# Calculated values of distance to the site's neighbours, change in volume per atom, substitution energy and gap between filled and empty levels for zirconium-doped crystals

The table collects the calculated distance to the site's neighbours, change in volume per atom, substitution energy and gap between filled and empty levels of 8 zirconium-doped crystals, obtained with r2SCAN+D3(BJ)-ATM as implemented in the unnamed plane-wave code.

```
crystal     crystal structure                      defect  mean distance to neighbours (Å)  change in volume (%)  substitution energy (eV)  gap between filled and empty levels (eV)
Cu2ZnSnSe4                I-4  Zr-doped, cell of 40 atoms                             2.55                 −0.03                      −2.3                                     0.381
Ga2O3                    C2/m  Zr-doped, cell of 30 atoms                             1.97                  4.45                      −1.3                                     0.000
HfS3                   P2_1/m  Zr-doped, cell of 48 atoms                             2.64                  0.17                      −0.2                                     1.451
Sr3Ti2O7               I4/mmm  Zr-doped, cell of 48 atoms                             2.05                  2.00                      −0.1                                     2.373
Nb2O5                    C2/c  Zr-doped, cell of 28 atoms                             2.10                  2.20                       0.6                                     0.542
Mg2TaN3                  C2/m  Zr-doped, cell of 36 atoms                             2.18                  1.26                       0.8                                     0.000
ZnTe              zinc blende  Zr-doped, cell of 32 atoms                             2.83                  1.99                       1.1                                     0.506
Na3VO4                  I-42m  Zr-doped, cell of 32 atoms                             1.96                  3.53                       2.1                                     0.000
```

Crystals with a larger change in volume per atom tend to have a smaller distance to the site's neighbours. One deviation is seen for Zr-doped ZnTe compared with Zr-doped Cu2ZnSnSe4: the change in volume per atom is larger for Zr-doped ZnTe (1.99 %) than for Zr-doped Cu2ZnSnSe4 (−0.03 %), whereas the distance to the site's neighbours of Zr-doped ZnTe (2.83 Å) is larger than that of Zr-doped Cu2ZnSnSe4 (2.55 Å). Averaged over the 4 crystals that contain oxygen, the distance to the site's neighbours is 2.02 Å. For the other crystals, the average is 2.55 Å.

Neutral defects are assumed throughout, and atoms added or removed are taken from or given to the pure elements.